For 14 sheets that contain phosphorus, energy above the bulk and band gap were calculated with PBE+D3(BJ) using GPAW. The results are listed below.

| crystal | form | energy above the bulk (J/m²) | band gap (eV) |
|---|---|---|---|
| CuSbPCl | 3 layers | 0.86 | 0.0 |
| Cd2PCl | 3 layers | 0.33 | 0.0 |
| SbP | 3 layers | 0.77 | 0.0 |
| ZrTiPTe2 | 2 layers | 0.61 | 0.0 |
| PtPI | 4 layers | 0.78 | 0.0 |
| HfPbPN | single layer | 0.70 | 0.0 |
| MoPBr | 2 layers | 1.10 | 0.0 |
| Ti2AsPCl2 | single layer | 0.42 | 0.7 |
| InCuP2Se6 | 2 layers | 0.30 | 0.8 |
| ScNbP2Br2 | 2 layers | 0.43 | 0.9 |
| SnP2S6 | single layer | 0.29 | 1.4 |
| ZnAl2P2I2 | single layer | 0.33 | 1.5 |
| Si3Ge3As2P4 | single layer | 0.42 | 1.6 |
| B4PN3 | 5 layers | 0.32 | 2.5 |

At the top of the energy above the bulk range is MoPBr with 1.10 J/m². At the bottom is SnP2S6 with 0.29 J/m². The table shows a tendency for band gap to be smaller where energy above the bulk is higher. Si3Ge3As2P4 and InCuP2Se6 run against this tendency. Si3Ge3As2P4 has the higher energy above the bulk, 0.42 J/m² against 0.30 J/m², yet its band gap is larger: 1.6 eV against 0.8 eV.